The electron affinity and minimum direct gap given here for 14 single layers that contain selenium are computed values. They come from PBEsol+D3(BJ) calculations carried out with GPAW 26.7.0. Before these calculations, all structures had been relaxed with PBE+D3(BJ).

| crystal | electron affinity (eV) | minimum direct gap (eV) |
|---|---|---|
| Ga3Te2Se | 3.65 | 1.6 |
| Bi2Sb4Te6Se3 | 4.19 | 1.0 |
| GaIn3Se3S | 4.45 | 1.7 |
| Bi2Sb4Te3Se6 | 4.52 | 1.1 |
| GeAsSe | 3.52 | 1.9 |
| Bi2Se2S | 4.85 | 1.3 |
| SnSe2 | 5.28 | 1.1 |
| GeSn2Se6 | 5.50 | 0.3 |
| Sb4Se3S3 | 5.05 | 0.8 |
| Bi2TeSe2 | 4.59 | 1.3 |
| BiSb3Te5Se | 4.17 | 1.0 |
| BiSbSe3 | 4.79 | 1.1 |
| GaSe | 3.64 | 2.1 |
| GeSnSe4 | 5.38 | 0.3 |

Averaged over the 3 crystals that contain tin, the minimum direct gap is 0.6 eV. Averaged over the rest, it is 1.4 eV. Crystals with a larger electron affinity tend to have a smaller minimum direct gap. The trend is not strict. An example against the trend is Bi2Se2S. Its electron affinity of 4.85 eV exceeds the 4.19 eV of Bi2Sb4Te6Se3. Its minimum direct gap of 1.3 eV is nonetheless larger than that of Bi2Sb4Te6Se3, which is 1.0 eV.